**Table of refractive index and volume per atom for crystals that contain germanium**

We calculated the refractive index and volume per atom of 11 crystals that contain germanium. The method was r2SCAN+D3(BJ)-ATM, and the program was the unnamed code. The results are in the table.

| crystal | structure | long-wavelength refractive index | volume per atom (Å³) |
|---|---|---|---|
| Si3GeO8 | P1 | 1.4 | 17.219 |
| SiGeO4 | P1 | 1.5 | 17.559 |
| HfGeO4 | F-43m | 1.5 | 25.115 |
| GeO2 | P1 | 1.5 | 19.361 |
| ZnGeO3 | R-3 | 2.0 | 9.802 |
| Sr2HfGeO6 | Fm-3m | 2.0 | 12.245 |
| Zr2SiGeO8 | I-4m2 | 2.0 | 11.318 |
| ZnGeO3 | R3c | 2.1 | 9.427 |
| TiGeO4 | I-4m2 | 2.2 | 10.919 |
| GeS2 | P4_2/nmc | 2.4 | 22.358 |
| GeSnS4 | I4_1/a | 2.4 | 24.303 |

We looked for a link between volume per atom and refractive index. The table showed none that was clear.